**Table of elastic constant C11, elastic constant C44, Poisson's ratio and longitudinal speed of sound for crystals of the CsCl type**

The table lists the elastic constant C11, elastic constant C44, Poisson's ratio and longitudinal speed of sound of 10 crystals of the CsCl type, calculated with PET-OMat-S in UPET 0.3.1.

| crystal | C11 (GPa) | C44 (GPa) | Poisson's ratio | longitudinal speed of sound (km/s) |
|---|---|---|---|---|
| LaAg | 74 | 18.7 | 0.3247 | 3.178 |
| ScAg | 90 | 40.8 | 0.3641 | 4.150 |
| ScRu | 214 | 37.1 | 0.3536 | 5.175 |
| ErZn | 91 | 40.8 | 0.2683 | 3.441 |
| LaAl | 70 | 46.9 | 0.2483 | 4.228 |
| TiCo | 221 | 66.1 | 0.3139 | 5.849 |
| LiHg | 62 | 25.4 | 0.1705 | 2.597 |
| YAg | 96 | 30.7 | 0.3091 | 3.872 |
| HfCu | 143 | 46.5 | 0.3910 | 3.700 |
| LiPb | 66 | 15.8 | 0.2641 | 2.732 |

HfCu has the highest Poisson's ratio of all entries, 0.3910, while LiHg has the lowest Poisson's ratio, 0.1705. In general, the Poisson's ratio is higher where the elastic constant C11 is higher.

TiCo and ScAg do not follow this trend. TiCo has the higher elastic constant C11 (221 GPa against 90 GPa), but its Poisson's ratio is lower (0.3139 against 0.3641). The Poisson's ratio in the series ScAg 0.3641, YAg 0.3091, LaAg 0.3247, where only one element changes down its group, shows no monotonic trend.